# Density and mean nearest-neighbour distance of crystals that contain tellurium

Using UPET with PET-OMat-S, we calculated the density and mean nearest-neighbour distance for 13 crystals that contain tellurium. The table shows what came out. The mean atomic mass in the table is not a result of the calculations. It follows directly from the formula.

```
crystal	structure	density (g/cm³)	mean nearest-neighbour distance (Å)	mean atomic mass (u)
TeSeO6	Pmma	4.5	1.829	38
Sr2CoTeO6	I4/m	5.8	2.100	46
CuTe	P6_3mc	6.2	2.544	96
AlAgTeSe	Cc	5.0	2.552	85
VTe2	CdI2 type	6.2	2.706	102
Ga2GeTe4	I-4m2	6.0	2.752	103
Cd4Te3Se	Pm	5.5	2.781	114
Sc2Ge3Te3Se3	C2/m	5.3	2.784	84
MgHgTe2	R3m	5.6	2.839	120
NaAuTe	P6_3/mmc	6.9	2.972	116
GeSn4Te4Se	R3m	6.0	3.000	114
Ge2SnTe3	P-3m1	6.2	3.042	108
Sn3Te2Se	P-3m1	6.2	3.122	115
```

The mean nearest-neighbour distance spans from 1.829 Å for TeSeO6 to 3.122 Å for Sn3Te2Se. On the whole, the mean atomic mass goes up with the mean nearest-neighbour distance: where the mean nearest-neighbour distance is larger, the mean atomic mass tends to be higher too. Not every pair fits. Sc2Ge3Te3Se3 has a mean nearest-neighbour distance of 2.784 Å and VTe2 one of 2.706 Å, so the mean nearest-neighbour distance of Sc2Ge3Te3Se3 is larger, but the mean atomic mass of Sc2Ge3Te3Se3 is lower: 84 u, compared with 102 u for VTe2.